**Calculated substitution energy and distance to the site's neighbours for point defects in crystals that contain sulfur**

This table holds substitution energy and distance to the site's neighbours for 12 point defects in crystals that contain sulfur, each obtained from PET-OMat-S calculations run in UPET.

| crystal | crystal structure | defect | substitution energy (eV) | mean distance to neighbours (Å) |
|---|---|---|---|---|
| Re3MoTe4S4 | R3m | Cl-doped, cell of 24 atoms | 1.32 | 2.43 |
| CuCSN | R3m | Mn-doped, cell of 32 atoms | -0.01 | 1.97 |
| Ag4SeS | Amm2 | As-doped, cell of 24 atoms | 1.16 | 2.58 |
| B2TeS2 | I4_1md | As-doped, cell of 30 atoms | 1.34 | 2.11 |
| Mg4TeS3 | Pm | Br-doped, cell of 32 atoms | -0.05 | 2.82 |
| NaCrS2 | R-3m | Br-doped, cell of 28 atoms | 0.32 | 2.70 |
| Li3BS3 | Pnma | Ge-doped, cell of 28 atoms | 1.28 | 2.28 |
| Hf2S | Cmcm | Cl-doped, −0.75% biaxial strain in the (11-20) plane, cell of 24 atoms | 1.54 | 2.67 |
| CdHgS2 | R3m | As-doped, cell of 28 atoms | 1.29 | 2.59 |
| Co9S8 | Fm-3m | Ga-doped, cell of 34 atoms | 0.74 | 2.52 |
| CuInS2 | I-42d | Ni-doped, cell of 32 atoms | 0.60 | 2.25 |
| Nb3S4 | P6_3/m | N-doped, cell of 28 atoms | 1.30 | 2.39 |

Distance to the site's neighbours and substitution energy look unrelated across these entries.